Below are 14 crystals of space group Pmma that contain fluorine. Their lattice parameter b, band gap on the k-point mesh and lattice parameter a come from PBE+U calculations run in VASP. A gap below 0.1 eV counts as zero.

| crystal | b (Å) | gap on the k-point mesh (eV) | a (Å) |
|---|---|---|---|
| CsMn2InF10 | 7.501 | 0.0 | 7.81 |
| RbMn3F10 | 7.287 | 0.0 | 7.74 |
| CsScMn2F10 | 7.450 | 0.0 | 7.81 |
| RbScCo2F10 | 7.325 | 2.0 | 7.77 |
| RbV3F10 | 7.414 | 2.2 | 7.85 |
| CsV3F10 | 7.402 | 2.2 | 7.96 |
| BaVF5 | 5.491 | 2.4 | 7.71 |
| KV2InF10 | 7.529 | 2.7 | 7.94 |
| CsScFe2F10 | 7.455 | 3.3 | 7.96 |
| KCrIn2F10 | 7.779 | 3.3 | 7.92 |
| CsSc2CrF10 | 7.570 | 3.5 | 8.10 |
| KSc2CrF10 | 7.589 | 3.6 | 7.89 |
| RbIn2FeF10 | 7.769 | 3.7 | 8.06 |
| CsIn2FeF10 | 7.754 | 3.7 | 8.19 |

No crystal here has a lattice parameter a above that of CsIn2FeF10, which is 8.19 Å, and none has one below that of BaVF5, which is 7.71 Å. The lattice parameter a and the band gap on the k-point mesh tend to go together. A larger lattice parameter a usually comes with a larger band gap on the k-point mesh. One case against the tendency: CsMn2InF10 has a lattice parameter a of 7.81 Å and BaVF5 one of 7.71 Å, but the band gap on the k-point mesh of CsMn2InF10 (0.0 eV) is smaller than that of BaVF5 (2.4 eV). Split by whether they contain iron, the crystals give mean lattice parameters a of 8.07 Å (the 3 that do) and 7.86 Å (the rest).